Shown below are 10 crystals of space group P6_3/m with their elastic constant C13 and elastic constant C44. All values were calculated with PBE using the unnamed code.

```
crystal  C13 (GPa)  C44 (GPa)
Ge3Sb4        22.2        0.2
Sn3P4         24.8       13.3
Ge3P4         33.5       15.5
Sr3GaN3       40.3       37.0
Sr3AlN3       44.4       36.8
Sn3N4         64.9       33.4
Sc3Ru2        81.2       29.8
Ge3N4         84.1       65.7
Si3N4        105.1       99.7
Hf3Ru2       111.4       33.0
```

As a rule, the crystals with the higher elastic constant C13 are also those whose elastic constant C44 is higher. Sc3Ru2 and Sr3GaN3 go against this tendency. The elastic constant C13 of Sc3Ru2 is higher (81.2 GPa against 40.3 GPa), while its elastic constant C44 is lower: 29.8 GPa against 37.0 GPa. The series Si3N4 99.7 GPa, Ge3N4 65.7 GPa, Sn3N4 33.4 GPa differs only in one element, taken from successive rows of the same group. The elastic constant C44 falls with each step. Grouping the table shows a mean elastic constant C44 of 54.5 GPa among the 5 crystals that contain nitrogen and of 18.4 GPa among the remainder.